**Point defects in crystals that contain carbon: calculated outward shift of the neighbours and defect formation energy**

The outward shift of the neighbours and defect formation energy of 13 point defects in crystals that contain carbon were determined by PET-OMAD-S calculations in UPET 0.3.1 and are presented below.

```
crystal    crystal structure                                                                            defect  mean outward shift of neighbours (Å)  defect formation energy (eV)
TiTaC2                  R-3m                                                      Ti vacancy, cell of 27 atoms                                 0.044                          6.74
ZrHfCN                   R3m                                                       N vacancy, cell of 27 atoms                                 0.061                          3.67
Zr2CS               P6_3/mmc                                                 C-on-S antisite, cell of 32 atoms                                -0.146                          3.62
Si7C                   P-43m                                                       C vacancy, cell of 31 atoms                                -0.158                          2.88
Ti4CN                   Cmmm                                                       C vacancy, cell of 23 atoms                                 0.016                          2.69
Ta6C2N                  P312                                         C vacancy (site 1 of 2), cell of 26 atoms                                 0.004                          2.40
Si4SnC5                  R3m                                 Sn-on-Si antisite (site 3 of 4), cell of 30 atoms                                 0.205                          2.34
SiC                     Amm2  C vacancy (next to 2 C), +3% biaxial strain in the (001) plane, cell of 31 atoms                                 0.232                          2.22
ZrTa5C6                P-3m1                                         C vacancy (site 3 of 3), cell of 35 atoms                                 0.094                          0.41
TaNbC                   P3m1                                               Ta-on-Nb antisite, cell of 27 atoms                                -0.007                         -0.16
TaNbVC3                 P3m1                                               Ta-on-Nb antisite, cell of 24 atoms                                -0.013                         -0.16
Si2GeSnC2               P3m1                                 Si-on-Sn antisite (site 2 of 2), cell of 36 atoms                                -0.219                         -1.65
TiBeTeC                  R3m                                                       C vacancy, cell of 27 atoms                                 1.192                         -2.33
```

- The outward shift of the neighbours ranges from -0.219 Å for the Si-on-Sn antisite in Si2GeSnC2 to 1.192 Å for the C vacancy in TiBeTeC.
- Within this table, no clear relation between the defect formation energy and the outward shift of the neighbours is apparent.
- For the 3 entries that contain titanium, the mean outward shift of the neighbours amounts to 0.417 Å, as against 0.005 Å for the rest.

All defects are neutral, and their energies refer to the exchange of atoms with the pure elements.